Crystals of three elements: transverse speed of sound and maximum zone-centre phonon frequency without LO shift

This table holds calculated transverse speed of sound and maximum zone-centre phonon frequency without LO shift for 15 crystals of three elements. The method was PET-OMAD-S, run in UPET.

| crystal | transverse speed of sound (km/s) | max. phonon at Γ, no LO shift (cm⁻¹) |
|---|---|---|
| Cu3AuSn4 (P-6m2) | 1.888 | 233.4 |
| Mg4GaSb (R-3m) | 2.885 | 258.1 |
| Nb3Al2W3 (R32) | 2.744 | 312.7 |
| LiW6Se8 (R-3) | 1.623 | 394.2 |
| Al3InP4 (P-43m) | 3.492 | 420.1 |
| TiTaSi2 (P-6m2) | 3.039 | 429.7 |
| NbVSi (P3m1) | 2.323 | 464.8 |
| ScInN2 (P3m1) | 2.977 | 573.7 |
| RbKH2 (R-3m) | 1.992 | 655.6 |
| Hf2TaC3 (I4/mmm) | 3.569 | 667.2 |
| In6MoO12 (R-3) | 3.059 | 764.5 |
| Hf3Ge3N8 (R-3m) | 3.732 | 785.6 |
| TiWC (I-4m2) | 2.891 | 785.6 |
| NbGaO4 (P2/c) | 3.529 | 794.8 |
| ZnSiN2 (R3m) | 4.358 | 1003.9 |

The maximum zone-centre phonon frequency without LO shift ranges from 233.4 cm⁻¹ for Cu3AuSn4 to 1003.9 cm⁻¹ for ZnSiN2. Compare the transverse speed of sound with the maximum zone-centre phonon frequency without LO shift. In most cases the crystal whose transverse speed of sound is higher also has the higher maximum zone-centre phonon frequency without LO shift. Al3InP4 is an exception. Its transverse speed of sound is higher than that of RbKH2 (3.492 km/s against 1.992 km/s). Yet its maximum zone-centre phonon frequency without LO shift is lower: 420.1 cm⁻¹ against 655.6 cm⁻¹. The same happens with Hf2TaC3 and TiWC. Of the two, Hf2TaC3 has the higher transverse speed of sound: 3.569 km/s as against 2.891 km/s. But the maximum zone-centre phonon frequency without LO shift of Hf2TaC3 is lower than that of TiWC, at 667.2 cm⁻¹ as against 785.6 cm⁻¹. Mg4GaSb has a transverse speed of sound of 2.885 km/s, and TiWC one of 2.891 km/s. That is nearly the same. Yet the maximum zone-centre phonon frequency without LO shift is 258.1 cm⁻¹ for Mg4GaSb and 785.6 cm⁻¹ for TiWC. For the 3 crystals that contain nitrogen, the maximum zone-centre phonon frequency without LO shift averages 787.7 cm⁻¹. For all the others it averages 515.1 cm⁻¹.